The table lists gap between filled and empty levels and maximum atomic spin moment for 7 aluminium vacancies in crystals that contain nitrogen, calculated with PBEsol in GPAW.

| crystal | crystal structure | defect | gap between filled and empty levels (eV) | max. spin moment of an atom (μB) |
|---|---|---|---|---|
| AlN | wurtzite | Al vacancy, cell of 35 atoms | 0.359 | 0.22 |
| Y3Al2InN6 | P31m | Al vacancy, cell of 35 atoms | 0.210 | 0.22 |
| Al5InN6 | R3 | Al vacancy (site 2 of 3), cell of 23 atoms | 0.148 | 0.28 |
| Al3InN4 | P-43m | Al vacancy, cell of 31 atoms | 0.069 | 0.21 |
| AlBN2 | P-4m2 | Al vacancy, cell of 63 atoms | 0.000 | 0.09 |
| Sc2AlInN4 | P3m1 | Al vacancy, cell of 31 atoms | 0.000 | 0.19 |
| Al2B3N5 | Cm | Al vacancy (site 2 of 2), cell of 29 atoms | 0.000 | 0.17 |

In most cases a larger maximum atomic spin moment comes with a larger gap between filled and empty levels. The Al vacancy in Al5InN6 and the Al vacancy in AlN run against this: the Al vacancy in Al5InN6 has the larger maximum atomic spin moment (0.28 μB against 0.22 μB), yet its gap between filled and empty levels is smaller, 0.148 eV against 0.359 eV.